# Distance to the site's neighbours, change in volume per atom and maximum gap near the Fermi level for a set of point defects in crystals that contain chlorine

For 6 point defects in crystals that contain chlorine, the distance to the site's neighbours, change in volume per atom and maximum gap near the Fermi level given below were obtained from PBE calculations carried out in CP2K.

```
crystal     crystal structure                                                                defect  mean distance to neighbours (Å)  change in volume (%)  max. gap near the Fermi level (eV)
CsK3Cl4                  C2/m                                            Rb-doped, cell of 32 atoms                           3.3408                -1.232                                4.86
SrCl2                    Pnnm                                            Br-doped, cell of 24 atoms                           3.0699                 1.019                                4.87
Ca2AsCl                  P3m1  Sc-doped, +1.5% biaxial strain in the (0001) plane, cell of 36 atoms                           2.8664                -0.549                                1.69
AgCl                     R-3m                        12.5% S, −3% biaxial strain in the (111) plane                           2.6274                -1.496                                0.62
Cs2AgBiCl6              Fm-3m                                            Si-doped, cell of 40 atoms                           2.3064                -2.393                                1.51
Rb3Mn2Cl7              I4/mmm                                                               7.14% O                           1.8889                -4.087                                0.81
```

Among these crystals, Rb-doped CsK3Cl4 has the largest distance to the site's neighbours (3.3408 Å) and Rb3Mn2Cl7 with 7.14% O the smallest distance to the site's neighbours (1.8889 Å). Change in volume per atom and distance to the site's neighbours are positively correlated in this set: crystals whose change in volume per atom is larger mostly have a larger distance to the site's neighbours. One exception concerns Br-doped SrCl2 and Rb-doped CsK3Cl4. The change in volume per atom is larger for Br-doped SrCl2 (1.019 %) than for Rb-doped CsK3Cl4 (-1.232 %), whereas the distance to the site's neighbours is smaller for Br-doped SrCl2 (3.0699 Å) than for Rb-doped CsK3Cl4 (3.3408 Å).